# Calculated volume per atom and lattice parameter c for crystals of space group P-3 that contain oxygen

For 9 crystals of space group P-3 that contain oxygen, the table gives the volume per atom and lattice parameter c. These values come from calculations with MACE-MPA-0, carried out in MACE. The mean atomic mass in the table is taken from the formula rather than from the calculations.

| crystal | volume per atom (Å³) | c (Å) | mean atomic mass (u) |
|---|---|---|---|
| Ba3P6N8O6 | 13.4 | 6.31 | 35.04 |
| Na2TeO3 | 15.7 | 6.38 | 36.93 |
| KNa3Te2O6 | 16.8 | 6.48 | 38.27 |
| K3NaTe2O6 | 19.2 | 6.85 | 40.96 |
| K2TeO3 | 21.1 | 7.11 | 42.30 |
| BaLi2MgP2O8 | 11.6 | 7.19 | 26.10 |
| BaLi2MgAs2O8 | 12.5 | 7.34 | 32.38 |
| K2Si2Pb2O7 | 17.4 | 7.97 | 50.83 |
| CsSbP2O8 | 16.3 | 9.31 | 37.05 |

The lattice parameter c spans from 6.31 Å for Ba3P6N8O6 up to 9.31 Å for CsSbP2O8. If we set the mean atomic mass against the lattice parameter c, no clear pattern emerges for these crystals. Na2TeO3 and CsSbP2O8 have nearly the same mean atomic mass, 36.93 u and 37.05 u, yet their lattice parameters c differ clearly: 6.38 Å against 9.31 Å. If we separate out the 3 crystals that contain sodium, their mean lattice parameter c is 6.57 Å, against 7.54 Å for the rest.